For this part of the work we calculated the birefringences of 10 crystals that contain lead, using PBE as implemented in VASP 6.6.1, and the results are collected in the table below. The mean atomic mass in the table is not a result of the calculations but follows directly from the formula.

| crystal | birefringence, extraordinary less ordinary index | mean atomic mass (u) |
|---|---|---|
| Ba3PbF8 (Pm-3m) | 0.0000 | 64.3 |
| BaZrSnPbO6 (F-43m) | 0.0000 | 65.0 |
| Ba2TiPbO6 (Fm-3m) | 0.0000 | 62.6 |
| SrTiSnPbO6 (F-43m) | 0.0000 | 55.7 |
| CaPbF4 (P4/mmm) | −0.0180 | 53.9 |
| TiSnPb2O6 (R3m) | −0.0413 | 67.7 |
| SrHf2PbO6 (P4mm) | −0.0662 | 74.8 |
| Ba2Zr2TiPbO9 (P3m1) | −0.0695 | 57.1 |
| Zr2TiPb3O9 (P3m1) | −0.1028 | 66.4 |
| SrTi2PbO6 (P4mm) | −0.1643 | 48.7 |

On average, the birefringence is -0.0174 among the 4 crystals that contain barium, compared with -0.0654 among the rest of the table. Knowing the birefringence of a crystal in this table tells us little about its mean atomic mass.

Calculations of this kind do not show whether all of these crystals can actually be made, and some of them exist only on paper.